Crystals that contain tantalum: formation energy, density and volume per atom

PBEsol calculations in GPAW supplied the formation energy, density and volume per atom of the 8 crystals that contain tantalum in the following table.

| crystal | formation energy (eV/atom) | density (g/cm³) | volume per atom (Å³) |
|---|---|---|---|
| TaAl (WC type) | -0.18 | 10.23 | 16.869 |
| TiTaGe2O6 (Fm-3m) | -1.95 | 6.50 | 12.013 |
| Ta5NbN6 (P-6) | -1.34 | 13.33 | 11.232 |
| Ta2WGe3 (Cmcm) | 0.29 | 12.42 | 17.014 |
| TaNbO4 (Cmmm) | -2.63 | 8.02 | 11.657 |
| HfTa2 (cubic Laves) | 0.09 | 15.40 | 19.427 |
| ZrTa2C3 (I4/mmm) | -0.77 | 11.81 | 11.465 |
| HfTa8AlC6 (P-6m2) | -0.60 | 13.77 | 13.003 |

The largest volume per atom belongs to HfTa2 (19.427 Å³) and the smallest to Ta5NbN6 (11.232 Å³). Sorting the table by volume per atom shows the formation energy increasing for the most part. A departure from this is found for TiTaGe2O6 and ZrTa2C3. Although the volume per atom of TiTaGe2O6 is larger (12.013 Å³ versus 11.465 Å³), its formation energy is lower (-1.95 eV/atom versus -0.77 eV/atom). TaNbO4 and ZrTa2C3 have almost the same volume per atom (11.657 Å³ and 11.465 Å³) but a clearly different formation energy (-2.63 eV/atom and -0.77 eV/atom).